**Sheets that contain sulfur: interlayer binding energy, mean nearest-neighbour distance and layer spacing**

Calculations with PET-MAD-S 1.6+D3(BJ) in UPET were carried out for 11 sheets that contain sulfur, and the resulting interlayer binding energy, mean nearest-neighbour distance and layer spacing are tabulated below.

```
crystal,form,binding energy of the two layers (J/m²),mean nearest-neighbour distance (Å),layer spacing (Å)
SnSeS,"parallel, Se over Se",0.2805,2.63,6.0520
GaSbSe2S,"turned 180°, Se over Sb",0.3752,2.62,9.2105
ZrSeS,"turned 180°, S over Zr",0.3275,2.61,6.0303
HfSeS,"parallel, S over Hf",0.3252,2.58,6.1141
ZrS2,"parallel, S over S",0.2338,2.57,6.3319
HfS2,"parallel, S over S",0.2224,2.54,6.3868
GaInSeS,"turned 180°, S over Ga",0.2995,2.49,8.0906
WS2,"parallel, S over S",0.3090,2.41,6.6312
MoS2,"parallel, S over a hollow",0.4409,2.40,6.1609
PtS2,"turned 180°, S over a deeper S",0.4706,2.39,5.2480
GaS,"turned 180°, S over S",0.1709,2.33,8.3211
```

The mean nearest-neighbour distance ranges from 2.33 Å for GaS to 2.63 Å for SnSeS. No clear relation between the mean nearest-neighbour distance and the layer spacing is seen in this table. For GaSbSe2S and ZrSeS, the mean nearest-neighbour distance is almost the same (2.62 Å, 2.61 Å), whereas the layer spacing is clearly different (9.2105 Å, 6.0303 Å).